### Calculated densities of states near the Fermi level of crystals that contain sulfur

For this report I calculated the densities of states near the Fermi level of 12 crystals that contain sulfur with optB88-vdW, using VASP, and the results are collected in the table. The atomic positions and cell shapes come from a relaxation that I had done before with PBE+D3(BJ). I did not calculate the mean atomic mass, since it can be worked out from the chemical formula alone.

| crystal | DOS within 0.2 eV of the Fermi level (states/eV per atom) | mean atomic mass (u) |
|---|---|---|
| TiSeS (P3m1) | 0.259 | 53.0 |
| PdS2 (CdI2 type) | 0.325 | 56.8 |
| HfVS4 (P2/m) | 0.474 | 59.6 |
| ZrSnSe2S2 (Pm) | 0.177 | 72.0 |
| GaAgSeS (P3m1) | 0.400 | 72.2 |
| ZrTaTeS3 (P3m1) | 0.836 | 82.7 |
| ZrReTeS3 (P3m1) | 0.893 | 83.5 |
| IrS2 (P6_3/mmc) | 0.798 | 85.4 |
| IrS2 (CdI2 type) | 0.529 | 85.4 |
| Sn3TeSe4S (P3m1) | 0.194 | 92.4 |
| TaWTeS3 (P3m1) | 0.435 | 98.1 |
| Pt2TeSeS2 (P3m1) | 0.257 | 110.1 |

- I also checked whether the mean atomic mass depends on the density of states near the Fermi level, but the values in the table show no clear link.
- TiSeS and Pt2TeSeS2 have nearly the same density of states near the Fermi level (0.259 states/eV per atom and 0.257 states/eV per atom), but their mean atomic masses are clearly different, at 53.0 u and 110.1 u.
- The density of states near the Fermi level ranges from 0.177 states/eV per atom for ZrSnSe2S2 to 0.893 states/eV per atom for ZrReTeS3.